The table below lists the birefringence, refractive index, volume per atom and maximum zone-centre phonon frequency without LO shift of 6 crystals of space group R3m that contain oxygen, all calculated with PBEsol in Quantum ESPRESSO.

```
crystal    birefringence, extraordinary less ordinary index  long-wavelength refractive index  volume per atom (Å³)  max. phonon at Γ, no LO shift (cm⁻¹)
KIO3                                                 -0.167                             2.034                  17.1                                   701
ZrGe2SnO6                                            -0.062                             2.225                  14.0                                   774
NaCNO                                                 0.264                             1.487                  14.3                                  2282
SrHfO3                                               -0.002                             2.083                  13.9                                   598
KClO3                                                -0.123                             1.574                  16.3                                   934
KNbO3                                                -0.088                             2.346                  12.8                                   567
```

If we sort by volume per atom, KIO3 comes out on top with 17.1 Å³ and KNbO3 ends up last with 12.8 Å³. Here the two properties run against each other: where the volume per atom is larger, the refractive index is usually lower. An exception appears with KIO3 and NaCNO. Although KIO3 has the larger volume per atom (17.1 Å³ against 14.3 Å³), its refractive index of 2.034 is higher than the 1.487 of NaCNO.